## Computed band gap and lattice parameter c of crystals of space group P6_3/mmc that contain sulfur

For 6 crystals of space group P6_3/mmc that contain sulfur we calculated the band gap and lattice parameter c with rVV10 in Quantum ESPRESSO, and the results are gathered in the table below.

\begin{tabular}{lrr}
\hline
crystal & band gap (eV) & c (Å) \\
\hline
AlS & 1.515 & 15.725 \\
WS2 & 0.922 & 12.420 \\
MoS2 & 0.818 & 12.401 \\
NaNbS2 & 0.602 & 14.122 \\
TaS2 & 0.000 & 12.112 \\
TiS2 & 0.000 & 11.951 \\
\hline
\end{tabular}

The band gap and the lattice parameter c broadly move together here, with a larger band gap typically paired with a larger lattice parameter c. WS2 and NaNbS2 break the pattern: WS2 has the larger band gap of the two (0.922 eV versus 0.602 eV), and still its lattice parameter c (12.420 Å) is smaller than that of NaNbS2 (14.122 Å).